Data for crystals of space group Cmm2 that contain oxygen: calculated formation energy and band gap

We calculated the formation energy and band gap of 12 crystals of space group Cmm2 that contain oxygen with PBEsol. The calculations were run in VASP, and the results are collected in the table below. The mean atomic mass listed here follows from the formula alone and is not an output of the calculations.

<table>
<tr><th>crystal</th><th>formation energy (eV/atom)</th><th>mean atomic mass (u)</th><th>band gap (eV)</th></tr>
<tr><td>W2SiGeO8</td><td>-1.99</td><td>49.70</td><td>0.0</td></tr>
<tr><td>HfV2WO8</td><td>-2.63</td><td>49.35</td><td>0.0</td></tr>
<tr><td>Ir2RuWO8</td><td>-1.24</td><td>66.45</td><td>0.0</td></tr>
<tr><td>Hf2NbAlO8</td><td>-3.24</td><td>50.41</td><td>2.5</td></tr>
<tr><td>Nb2VWO8</td><td>-2.47</td><td>45.72</td><td>0.0</td></tr>
<tr><td>HfNb2WO8</td><td>-2.66</td><td>56.34</td><td>0.0</td></tr>
<tr><td>Hf2NbFeO8</td><td>-2.85</td><td>52.81</td><td>0.6</td></tr>
<tr><td>TaVIr2O8</td><td>-1.82</td><td>62.03</td><td>0.3</td></tr>
<tr><td>W2Te3O3</td><td>-0.78</td><td>99.81</td><td>0.0</td></tr>
<tr><td>SiSnPb2O8</td><td>-1.52</td><td>57.43</td><td>0.0</td></tr>
<tr><td>Zr2SnPbO8</td><td>-2.38</td><td>53.03</td><td>1.4</td></tr>
<tr><td>VIr2RuO8</td><td>-1.34</td><td>55.37</td><td>0.0</td></tr>
</table>

The highest formation energy in the table belongs to W2Te3O3 (-0.78 eV/atom). The lowest formation energy belongs to Hf2NbAlO8 (-3.24 eV/atom). The mean atomic mass and the formation energy tend to go together here. Where the mean atomic mass is higher, the formation energy is mostly higher as well.

One exception is HfNb2WO8. Its mean atomic mass is higher than that of W2SiGeO8 (56.34 u against 49.70 u), yet its formation energy is lower (-2.66 eV/atom against -1.99 eV/atom). The same departure from the tendency also appears for Hf2NbAlO8 and Nb2VWO8: the mean atomic mass of Hf2NbAlO8 is higher (50.41 u versus 45.72 u), but its formation energy is lower, at -3.24 eV/atom compared with -2.47 eV/atom. The 4 crystals that contain hafnium have a mean formation energy of -2.85 eV/atom. For the others the mean is -1.69 eV/atom.